Crystals of space group P3m1 that contain oxygen and their calculated minimum direct gaps

The entries in the table are the minimum direct gaps of 8 crystals of space group P3m1 that contain oxygen, computed with LAK in VASP 6.6.1. Before these calculations, the structures were relaxed with a different method, r2SCAN. The column with the mean atomic mass is taken from the formula of each crystal rather than computed.

```
crystal  minimum direct gap (eV)  mean atomic mass (u)
Zn5CdO6                    0.733                  44.6
ZnCdO2                     0.390                  52.4
MgCd2O3                    0.366                  49.5
CaZn2O3                    1.358                  36.5
MgZn2O3                    1.900                  33.8
CaZn5O6                    1.406                  38.6
MgSn2O3                    1.821                  51.6
LiAlO2                     3.029                  16.5
```

The largest minimum direct gap in the table belongs to LiAlO2 (3.029 eV), the smallest to MgCd2O3 (0.366 eV). Crystals with a higher mean atomic mass tend to have a smaller minimum direct gap, although the trend is not without exceptions. MgSn2O3 and Zn5CdO6 show that the rule can fail. The mean atomic mass is higher for MgSn2O3 (51.6 u) than for Zn5CdO6 (44.6 u), whereas the minimum direct gap is larger for MgSn2O3 (1.821 eV) than for Zn5CdO6 (0.733 eV). ZnCdO2 and MgSn2O3 have nearly the same mean atomic mass (52.4 u and 51.6 u), but clearly different values of minimum direct gap, 0.390 eV and 1.821 eV.